# Mean nearest-neighbour distance, work function and surface energy for a set of films with (0001) faces

Below are calculated values of mean nearest-neighbour distance, work function and surface energy for 6 films with (0001) faces. The calculations used PBE in VASP 6.6.1.

| crystal | crystal structure | film | mean nearest-neighbour distance (Å) | work function (eV) | surface energy (J/m²) |
|---|---|---|---|---|---|
| Ti(0001) | hcp | 13.9 Å | 2.779 | 4.4 | 1.966 |
| GaMoSi(0001) | P3_212 | 11.0 Å | 2.573 | 4.1 | 1.960 |
| Zr(0001) | hcp | 15.4 Å | 3.099 | 4.2 | 1.597 |
| La(0001) | hcp | 15.2 Å | 3.694 | 3.2 | 0.748 |
| Ag(0001) | P6_3/mmc | 4.8 Å | 2.911 | 4.6 | 0.728 |
| Te(0001) | P3_221 | 4.0 Å | 2.613 | 4.1 | 0.379 |

The largest mean nearest-neighbour distance here is 3.694 Å, for La(0001). The smallest is 2.573 Å, for GaMoSi(0001). No clear link between mean nearest-neighbour distance and surface energy appears here. The mean nearest-neighbour distance hardly separates GaMoSi(0001) (2.573 Å) from Te(0001) (2.613 Å). The surface energy does, with 1.960 J/m² against 0.379 J/m².